### Density of states near the Fermi level and Fermi velocity of crystals of two elements

Using PySCF at the LDA level, the density of states near the Fermi level and Fermi velocity were computed for 15 crystals of two elements, and the table below reports them. The geometries entering the workflow had already been relaxed using PBE, not the method of the property calculations.

\begin{tabular}{lrr}
\hline
crystal & DOS within 0.2 eV of the Fermi level (states/eV per atom) & mean Fermi velocity (×10⁵ m/s) \\
\hline
FeSi (zinc blende) & 1.6 & 2.0 \\
PdS (NiAs type) & 0.5 & 3.8 \\
InSi (rock salt) & 0.5 & 12.2 \\
PrO2 (fluorite) & 3.6 & 0.3 \\
WMo (CsCl type) & 0.5 & 5.8 \\
FeSi (P6\_3/mmc) & 1.0 & 2.7 \\
YCu (CsCl type) & 0.6 & 5.7 \\
InSi (wurtzite) & 0.5 & 7.4 \\
PrN (rock salt) & 3.4 & 0.4 \\
VN (rock salt) & 0.8 & 4.3 \\
ZnCu (CsCl type) & 0.2 & 13.0 \\
MoP (WC type) & 0.4 & 6.1 \\
GePb (zinc blende) & 0.2 & 7.7 \\
InSi (I-4m2) & 0.5 & 10.1 \\
PdS (rock salt) & 0.6 & 8.9 \\
\hline
\end{tabular}

Across the table, crystals with a higher density of states near the Fermi level mostly have a lower Fermi velocity, although the link is not strict. The tendency does not hold for PdS (rock salt) and PdS (NiAs type). Here the crystal with the higher density of states near the Fermi level is PdS (rock salt) (0.6 states/eV per atom against 0.5 states/eV per atom), but the Fermi velocity of PdS (rock salt) (8.9 ×10⁵ m/s) is higher than that of PdS (NiAs type) (3.8 ×10⁵ m/s). The tendency is broken by InSi (rock salt) and MoP as well, since InSi (rock salt) has the higher density of states near the Fermi level (0.5 states/eV per atom against 0.4 states/eV per atom) while its Fermi velocity, 12.2 ×10⁵ m/s, is higher than the 6.1 ×10⁵ m/s of MoP. Looking at the Fermi velocity column, ZnCu stands at the top with 13.0 ×10⁵ m/s, whereas PrO2, at 0.3 ×10⁵ m/s, has the lowest Fermi velocity of the table. If the crystals that contain indium are taken separately, their 3 values of Fermi velocity average 9.9 ×10⁵ m/s, whereas the others average 5.1 ×10⁵ m/s.